### Density of states near the Fermi level, maximum zone-centre phonon frequency without LO shift, density and formation energy of crystals that contain tellurium

The table below lists the density of states near the Fermi level, maximum zone-centre phonon frequency without LO shift, density and formation energy of 8 crystals that contain tellurium, calculated with LDA in CP2K 2026.2.

```
crystal            DOS within 0.2 eV of the Fermi level (states/eV per atom)  max. phonon at Γ, no LO shift (cm⁻¹)  density (g/cm³)  formation energy (eV/atom)
NiTe2 (CdI2 type)                                                        0.5                                 226.0              8.0                       -0.16
SnTe2 (CdI2 type)                                                        0.5                                 147.3              6.9                       -0.13
TiTe2 (CdI2 type)                                                        0.5                                 277.4              6.6                       -0.76
ZrTiPTe2 (R3m)                                                           0.4                                 375.9              6.4                       -1.11
ScGaGeTe4 (R3m)                                                          0.4                                 248.5              6.2                       -0.53
ScInGeTe4 (R3m)                                                          0.3                                 243.4              6.3                       -0.54
GaSbTe3 (R3m)                                                            0.3                                 173.1              6.7                       -0.14
In2Te3 (R-3m)                                                            0.3                                 146.4              6.9                       -0.29
```

The lowest maximum zone-centre phonon frequency without LO shift belongs to In2Te3, at 146.4 cm⁻¹. The highest belongs to ZrTiPTe2, at 375.9 cm⁻¹. Looking down the columns, the crystals with the higher formation energy usually have the lower maximum zone-centre phonon frequency without LO shift. Compare GaSbTe3 and In2Te3: the formation energy is higher for GaSbTe3 (-0.14 eV/atom, against -0.29 eV/atom), but the maximum zone-centre phonon frequency without LO shift is higher (173.1 cm⁻¹, against 146.4 cm⁻¹).